The mean nearest-neighbour distance, minimum direct gap and lattice parameter c of crystals of space group R3c that contain oxygen

In this example, SIESTA 5.4.2 and AM05 were used to calculate the mean nearest-neighbour distance, minimum direct gap and lattice parameter c for 6 crystals of space group R3c that contain oxygen, and the results are collected in the table below. Keep in mind that the mean atomic mass needs no calculation of this kind, since the formula already fixes it.

| crystal | mean atomic mass (u) | mean nearest-neighbour distance (Å) | minimum direct gap (eV) | c (Å) |
|---|---|---|---|---|
| AlGaO3 | 28.9 | 1.8936 | 3.80 | 13.19 |
| LiTaO3 | 47.2 | 1.9453 | 3.68 | 13.75 |
| ScGaO3 | 32.5 | 1.9707 | 3.79 | 13.77 |
| GaInO3 | 46.5 | 1.9920 | 1.55 | 13.84 |
| LuGaO3 | 58.5 | 1.9979 | 3.38 | 13.64 |
| ZrCdO3 | 50.3 | 2.0924 | 2.58 | 14.47 |

One trend stands out: when the minimum direct gap is larger, the lattice parameter c is in most cases smaller. Not every pair follows it. Compare ScGaO3 and LuGaO3: the minimum direct gap of ScGaO3 is 3.79 eV, that of LuGaO3 is 3.38 eV, but for the lattice parameter c we find 13.77 Å for ScGaO3 and 13.64 Å for LuGaO3, so the lattice parameter c of ScGaO3 is larger. Among these crystals, ZrCdO3 has the largest lattice parameter c (14.47 Å). The smallest value, 13.19 Å, is found for AlGaO3.